Each of the 12 point defects in crystals that contain tellurium below appears with its change in volume per atom, distance to the site's neighbours and substitution energy, computed with PBEsol in the unnamed code.

| crystal | crystal structure | defect | change in volume (%) | mean distance to neighbours (Å) | substitution energy (eV) |
|---|---|---|---|---|---|
| GaIn3GeTe5 | Imm2 | P-doped, cell of 30 atoms | -2.19 | 2.68 | 0.545 |
| Cd3Hg3Te4Se2 | Cm | I-doped, cell of 24 atoms | 3.81 | 3.09 | 0.357 |
| In3AgP2Te2 | P-4m2 | Sb-doped, cell of 32 atoms | 1.19 | 2.83 | 1.657 |
| MgHg4Te5 | I-4m2 | In-doped, cell of 30 atoms | 1.08 | 2.84 | 0.146 |
| Zn4Hg2Te3Se3 | P3m1 | I-doped, cell of 36 atoms | 2.06 | 3.02 | 0.535 |
| Zn7TeSe2S4 | R3m | In-doped, cell of 42 atoms | 2.10 | 2.67 | 1.695 |
| Ga2TeSe2 | I4_1md | Bi-doped, cell of 30 atoms | -0.20 | 2.71 | 1.188 |
| AgInTe2 | I-42d | Pb-doped, cell of 32 atoms | 1.26 | 2.98 | 0.813 |
| Ga2Ag2Te3S | C2 | Sb-doped, cell of 32 atoms | -0.11 | 2.66 | 1.024 |
| ZnCdHg2Te4 | I-4 | Bi-doped, cell of 32 atoms | 2.54 | 3.02 | 1.724 |
| HgZnTe2 | R3m | Ga-doped, cell of 28 atoms | 1.33 | 2.77 | 0.842 |
| In2SnTe | I-42d | Ge-doped, cell of 32 atoms | -1.29 | 2.65 | 0.045 |

Where the distance to the site's neighbours is larger, the change in volume per atom is in most cases larger too. For In-doped MgHg4Te5 and In-doped Zn7TeSe2S4, the tendency is reversed. Although In-doped MgHg4Te5 has the larger distance to the site's neighbours (2.84 Å against 2.67 Å), its change in volume per atom of 1.08 % is smaller than that of In-doped Zn7TeSe2S4, 2.10 %. Averaged over the 5 crystals that contain mercury, the distance to the site's neighbours is 2.95 Å, compared with 2.74 Å for the rest. With almost equal distance to the site's neighbours, 2.68 Å for P-doped GaIn3GeTe5 and 2.67 Å for In-doped Zn7TeSe2S4, the two differ clearly in change in volume per atom: -2.19 % against 2.10 %. At 3.09 Å, the distance to the site's neighbours of I-doped Cd3Hg3Te4Se2 is the largest in the table, while Ge-doped In2SnTe has the smallest, 2.65 Å. The defects are neutral, and their energies are for atoms exchanged with the pure elements.